Below you find the change in volume per atom, maximum gap near the Fermi level and distance to the site's neighbours of 9 point defects in crystals that contain oxygen. None of these values were measured. They were calculated with PBEsol in Quantum ESPRESSO.

| crystal | crystal structure | defect | change in volume (%) | max. gap near the Fermi level (eV) | mean distance to neighbours (Å) |
|---|---|---|---|---|---|
| ZrHf3O8 | I-42m | Si-doped, cell of 24 atoms | -0.894 | 4.03 | 1.687 |
| LaAlO3 | R-3c | 25% Sr | -0.267 | 3.77 | 2.689 |
| Sc2ZnO4 | R3m | Ca-doped, cell of 28 atoms | 1.728 | 2.83 | 2.335 |
| CsCuO | Cmcm | 25% F | 1.956 | 0.70 | 2.087 |
| TiO2 | Pnma | 6.25% F | 2.003 | 2.90 | 2.069 |
| Ga2O3 | R-3c | Sn-doped, cell of 40 atoms | 3.128 | 2.26 | 2.097 |
| BaZrO3 | I4/mcm | Cl-doped, cell of 30 atoms | 3.414 | 2.98 | 2.495 |
| Cu2O | Pn-3m | Cl-doped, cell of 24 atoms | 6.958 | 0.57 | 2.159 |
| Si3GeO8 | Cmmm | 16.7% Sb | 8.970 | 2.03 | 2.040 |

Let us start with the change in volume per atom. Si3GeO8 with 16.7% Sb has the largest change in volume per atom in the table, at 8.970 %. Si-doped ZrHf3O8 has the smallest, at -0.894 %. The maximum gap near the Fermi level and the change in volume per atom tend to move in opposite directions. Where the maximum gap near the Fermi level is larger, the change in volume per atom is usually smaller. A few crystals may not follow this. Not every crystal follows this trend. Compare Cl-doped BaZrO3 with CsCuO with 25% F. Cl-doped BaZrO3 has the larger maximum gap near the Fermi level of the two, 2.98 eV against 0.70 eV. Yet its change in volume per atom is larger, 3.414 % against 1.956 %.